**Crystals of three elements: maximum atomic spin moments**

We ran PBEsol+U calculations in ABINIT 10.8.3 for 6 crystals of three elements. The table shows the resulting maximum atomic spin moments. We did not relax the structures with the same method. The relaxation was done before, with PBEsol. The mean atomic mass does not come from the calculations. You can get it from the formula alone.

```
crystal   structure  max. spin moment of an atom (μB)  mean atomic mass (u)
GdRu2Si2     I4/mmm                               7.1                  83.1
TiTaO4         Cmmm                               0.5                  48.8
EuSiN2         P3m1                               6.8                  52.0
LiGdAg2      P4/mmm                               7.2                  95.0
Gd2CF2        P-3m1                               7.0                  72.9
GdOs2Si2     I4/mmm                               7.1                 118.8
```

LiGdAg2 has the largest maximum atomic spin moment in the table, with 7.2 μB. TiTaO4 has the smallest maximum atomic spin moment, with 0.5 μB. Compare the mean atomic mass and maximum atomic spin moment columns. Mostly, where the mean atomic mass is higher, the maximum atomic spin moment is larger too. Compare GdOs2Si2 (mean atomic mass 118.8 u, maximum atomic spin moment 7.1 μB) with LiGdAg2 (mean atomic mass 95.0 u, maximum atomic spin moment 7.2 μB). GdOs2Si2 has the higher mean atomic mass, yet the smaller maximum atomic spin moment.